## Crystals that contain oxygen compared by band gap and mean nearest-neighbour distance

Each row of the table is one of 7 crystals that contain oxygen, and the columns give the band gap and mean nearest-neighbour distance. These values were obtained by calculation with r2SCAN+rVV10 in VASP.

```
crystal,band gap (eV),mean nearest-neighbour distance (Å)
Ba3CaRu2O9 (P-3m1),0.00,2.14
SnPbO3 (P4mm),2.09,2.14
LiTaO3 (R3c),4.31,1.94
AlInO3 (Imma),2.47,1.93
NiO (P4/nmm),0.00,1.88
P2O3 (Fd-3m),4.53,1.65
TiSiO4 (F-43m),4.58,1.65
```

Even with nearly equal mean nearest-neighbour distance, at 1.94 Å for LiTaO3 and 1.93 Å for AlInO3, the two crystals differ clearly in band gap, which is 4.31 eV and 2.47 eV. A crystal with a larger mean nearest-neighbour distance will, more often than not, have a smaller band gap. LiTaO3 and NiO run against this tendency. LiTaO3 has the larger mean nearest-neighbour distance of the two (1.94 Å and 1.88 Å), while its band gap is larger (4.31 eV and 0.00 eV).